Calculated degree of spin polarisation near the Fermi level, maximum atomic spin moment and density of states near the Fermi level of crystals of space group P3m1

Calculations with FLEUR at the revPBE level have now been completed for 8 crystals of space group P3m1, and the table gives their degree of spin polarisation near the Fermi level, maximum atomic spin moment and density of states near the Fermi level. All structures come from an earlier relaxation with PBEsol. The column of mean atomic masses follows from each formula and needs no calculation. Some of these crystals exist only on paper, and calculations like these do not tell whether all of them can be made.

```json
[
  {"crystal": "Ti4MoAs4C", "degree of spin polarisation (%)": 1, "max. spin moment of an atom (μB)": 0.5, "DOS within 0.2 eV of the Fermi level (states/eV per atom)": 0.9, "mean atomic mass (u)": 59.9},
  {"crystal": "NiCuPt", "degree of spin polarisation (%)": 63, "max. spin moment of an atom (μB)": 0.6, "DOS within 0.2 eV of the Fermi level (states/eV per atom)": 1.2, "mean atomic mass (u)": 105.8},
  {"crystal": "Co2RhRu", "degree of spin polarisation (%)": 8, "max. spin moment of an atom (μB)": 1.7, "DOS within 0.2 eV of the Fermi level (states/eV per atom)": 1.0, "mean atomic mass (u)": 80.5},
  {"crystal": "Co2NiRh", "degree of spin polarisation (%)": 40, "max. spin moment of an atom (μB)": 1.8, "DOS within 0.2 eV of the Fermi level (states/eV per atom)": 1.1, "mean atomic mass (u)": 69.9},
  {"crystal": "CoCuPt", "degree of spin polarisation (%)": 62, "max. spin moment of an atom (μB)": 1.8, "DOS within 0.2 eV of the Fermi level (states/eV per atom)": 0.9, "mean atomic mass (u)": 105.9},
  {"crystal": "CrCdTeS", "degree of spin polarisation (%)": 3, "max. spin moment of an atom (μB)": 3.1, "DOS within 0.2 eV of the Fermi level (states/eV per atom)": 0.5, "mean atomic mass (u)": 81.0},
  {"crystal": "MnCuPt", "degree of spin polarisation (%)": 35, "max. spin moment of an atom (μB)": 3.4, "DOS within 0.2 eV of the Fermi level (states/eV per atom)": 0.8, "mean atomic mass (u)": 104.5},
  {"crystal": "MnCrTeS", "degree of spin polarisation (%)": 70, "max. spin moment of an atom (μB)": 3.6, "DOS within 0.2 eV of the Fermi level (states/eV per atom)": 0.5, "mean atomic mass (u)": 66.6}
]
```

The largest maximum atomic spin moment in the table belongs to MnCrTeS, at 3.6 μB, and the smallest to Ti4MoAs4C, at 0.5 μB. Where the density of states near the Fermi level is higher, the maximum atomic spin moment is usually smaller. Against this trend, Co2NiRh has a higher density of states near the Fermi level than Ti4MoAs4C (1.1 states/eV per atom and 0.9 states/eV per atom), but its maximum atomic spin moment of 1.8 μB is larger than the 0.5 μB of Ti4MoAs4C.